# Crystals that contain gallium compared by volume per atom, density and band gap

For 8 crystals that contain gallium the table gives volume per atom, density and band gap. The numbers were calculated with PBEsol+D3(BJ)-ATM, run in the unnamed code. Unlike the other columns, the mean atomic mass is fixed by the formula rather than calculated.

```
crystal,structure,volume per atom (Å³),density (g/cm³),mean atomic mass (u),band gap (eV)
GaAl3N4,P-43m,10.55,4.1,26,3.327
GaAlN2,P-4m2,10.76,4.8,31,2.882
Ga3AlN4,P-43m,10.99,5.5,37,2.389
GaN,zinc blende,11.22,6.2,42,1.790
Ga3AsP2,P3m1,20.42,4.7,58,1.227
Al4GaAs4P,R3m,21.78,3.9,51,1.131
Ga4SbP3,P-43m,21.49,4.8,62,0.351
Ga3InSbP3,R3m,22.74,4.9,67,0.331
```

Band gap and volume per atom roughly move against each other: where the band gap is larger, the volume per atom is mostly smaller. Compare Al4GaAs4P and Ga4SbP3. The band gap of Al4GaAs4P is larger (1.131 eV against 0.351 eV), but its volume per atom is larger (21.78 Å³ against 21.49 Å³). Looking at volume per atom, the range runs from 10.55 Å³ for GaAl3N4 up to 22.74 Å³ for Ga3InSbP3.